Listed below are 10 crystals of space group Pm with their minimum direct gaps, as obtained from G0W0@PBE calculations in VASP. All structures had been relaxed with PBE before these calculations. Mean atomic masses are taken from the formulas, not from the calculations.

```
crystal	minimum direct gap (eV)	mean atomic mass (u)
Ge2TeS	0.6	76
AlGa2InP4	1.8	51
HfMoO5	2.3	51
TaNbO5	3.6	51
Ga3InN4	1.5	48
BaSrTi2O6	4.3	42
Ga2InBN4	2.2	40
Ga3AlN4	3.4	37
RbNaH2O2	5.2	24
Na2H2SO	5.3	16
```

Ge2TeS has the smallest minimum direct gap in the table, at 0.6 eV. The largest minimum direct gap, 5.3 eV, is found for Na2H2SO. The table shows a tendency for the minimum direct gap to be smaller in crystals whose mean atomic mass is higher. The tendency does not hold in every case. Compare TaNbO5 and Ga2InBN4: the former has the higher mean atomic mass (51 u against 40 u), but its minimum direct gap is larger (3.6 eV against 2.2 eV). The 5 crystals that contain oxygen have a mean minimum direct gap of 4.1 eV, the remaining ones a mean of 1.9 eV.